Calculations with LDA in GPAW gave the electron affinity, band gap and ionisation energy of 13 films with (11-20) faces, which are listed here. Structural relaxation preceded these calculations and was carried out with PBEsol.

```json
[
  {"crystal": "TiSiC2(11-20)", "crystal structure": "P3m1", "film": "6.5 Å", "electron affinity (eV)": 3.753, "band gap (eV)": 0.8, "ionisation energy (eV)": 4.5},
  {"crystal": "GeTe(11-20)", "crystal structure": "R3m", "film": "8.3 Å", "electron affinity (eV)": 4.101, "band gap (eV)": 0.6, "ionisation energy (eV)": 4.7},
  {"crystal": "Ga2SbAs(11-20)", "crystal structure": "–", "film": "8 Å, As at the surface", "electron affinity (eV)": 4.221, "band gap (eV)": 0.7, "ionisation energy (eV)": 4.9},
  {"crystal": "InCuSe2(11-20)", "crystal structure": "R3m", "film": "8.2 Å", "electron affinity (eV)": 4.793, "band gap (eV)": 0.3, "ionisation energy (eV)": 5.1},
  {"crystal": "AlAuTe2(11-20)", "crystal structure": "P3m1", "film": "4.4 Å", "electron affinity (eV)": 3.551, "band gap (eV)": 1.9, "ionisation energy (eV)": 5.4},
  {"crystal": "Ga2AsP(11-20)", "crystal structure": "P3m1", "film": "5.9 Å", "electron affinity (eV)": 4.731, "band gap (eV)": 0.8, "ionisation energy (eV)": 5.6},
  {"crystal": "Al3AsP2(11-20)", "crystal structure": "P3m1", "film": "5.9 Å", "electron affinity (eV)": 5.367, "band gap (eV)": 0.3, "ionisation energy (eV)": 5.7},
  {"crystal": "AlGaInP3(11-20)", "crystal structure": "P3m1", "film": "4.0 Å", "electron affinity (eV)": 3.977, "band gap (eV)": 1.9, "ionisation energy (eV)": 5.9},
  {"crystal": "Zn3SeS2(11-20)", "crystal structure": "P3m1", "film": "5.8 Å", "electron affinity (eV)": 3.948, "band gap (eV)": 2.1, "ionisation energy (eV)": 6.1},
  {"crystal": "Zn2SeS(11-20)", "crystal structure": "R3m", "film": "3.9 Å", "electron affinity (eV)": 3.614, "band gap (eV)": 2.5, "ionisation energy (eV)": 6.1},
  {"crystal": "TaAgO3(11-20)", "crystal structure": "R-3c", "film": "8.2 Å", "electron affinity (eV)": 4.533, "band gap (eV)": 1.6, "ionisation energy (eV)": 6.2},
  {"crystal": "CdZnS2(11-20)", "crystal structure": "P3m1", "film": "7.9 Å", "electron affinity (eV)": 4.312, "band gap (eV)": 2.0, "ionisation energy (eV)": 6.3},
  {"crystal": "ZnS(11-20)", "crystal structure": "wurtzite", "film": "9.5 Å", "electron affinity (eV)": 3.848, "band gap (eV)": 2.5, "ionisation energy (eV)": 6.3}
]
```

The electron affinity ranges from 3.551 eV for AlAuTe2(11-20) to 5.367 eV for Al3AsP2(11-20). Across the table, the band gap generally falls as the electron affinity rises.

The tendency does not hold for CdZnS2(11-20) and TiSiC2(11-20). Although CdZnS2(11-20) has the larger electron affinity, 4.312 eV compared with 3.753 eV, its band gap of 2.0 eV is larger than the 0.8 eV of TiSiC2(11-20). Averaged over the 3 crystals that contain arsenic, the electron affinity is 4.773 eV, against 4.043 eV for the rest.